### Calculated density, band gap and volume per atom for crystals of four elements

Using ABINIT at the PBE level, we computed the density, band gap and volume per atom of 10 crystals of four elements. The table collects these results.

| crystal | structure | density (g/cm³) | band gap (eV) | volume per atom (Å³) |
|---|---|---|---|---|
| Sr2ZrHfO6 | I4/m | 6.4 | 3.9 | 14.042 |
| TiSnPb2O6 | P4/mmm | 8.5 | 1.9 | 13.238 |
| YGa4InN6 | Cm | 5.9 | 1.4 | 13.324 |
| TiSnPb2O6 | Fm-3m | 8.5 | 2.6 | 13.212 |
| ScZnInC2 | P-4m2 | 5.3 | 0.2 | 15.723 |
| AlGaPN | P3m1 | 3.7 | 0.0 | 15.935 |
| LuYZnOs | F-43m | 10.6 | 0.0 | 20.319 |
| GeSnTeS | P4/mmm | 5.5 | 0.0 | 26.529 |
| HfTiPb2O6 | R3m | 9.0 | 2.7 | 13.630 |
| InBPN | P3m1 | 5.0 | 0.0 | 14.139 |

Crystals with a larger band gap mostly have a smaller volume per atom, although this is a tendency rather than a strict rule. Sr2ZrHfO6 and TiSnPb2O6 (P4/mmm) go against this. The band gap is larger for Sr2ZrHfO6 (3.9 eV) than for TiSnPb2O6 (P4/mmm) (1.9 eV), whereas the volume per atom of Sr2ZrHfO6, 14.042 Å³, is larger than that of TiSnPb2O6 (P4/mmm), 13.238 Å³.